Point defects in crystals that contain scandium, change in volume per atom and substitution energy from calculation

Calculations with MACE-MPA-0 in MACE 0.3.16 give the change in volume per atom and substitution energy of the 11 point defects in crystals that contain scandium shown in the table.

| crystal | crystal structure | defect | change in volume (%) | substitution energy (eV) |
|---|---|---|---|---|
| MgSc2S4 | spinel | Y-doped, cell of 28 atoms | 1.62 | -0.3 |
| ScAlGaInO6 | R3 | Zr-doped, cell of 40 atoms | 0.81 | 0.4 |
| LaScTa2O8 | Cm | N-doped, cell of 24 atoms | 0.69 | 4.5 |
| YScAl4N6 | Cm | C-doped, cell of 36 atoms | 0.69 | 3.4 |
| Sc3InN2 | P6_3/mmc | C-doped, cell of 36 atoms | 0.64 | 2.4 |
| Sc2GaIn2N5 | R3m | C-doped, cell of 40 atoms | 0.56 | 2.6 |
| ScAuO2 | R-3m | Sn-doped, cell of 28 atoms | 0.52 | 4.7 |
| Sc2AlIn2N5 | R3m | Co-doped, cell of 40 atoms | 0.37 | 3.5 |
| Y3ScO6 | R3 | Cd-doped, cell of 30 atoms | 0.36 | 6.8 |
| Sc3InN4 | P4/mmm | O-doped, cell of 32 atoms | -0.41 | -3.1 |
| Sc2Au2GeSn | P-4m2 | Mn-doped, cell of 24 atoms | -0.86 | 2.4 |

Substitution energy and change in volume per atom are not clearly related in these crystals.

Defect energies are for neutral defects, with atoms exchanged with the pure elements.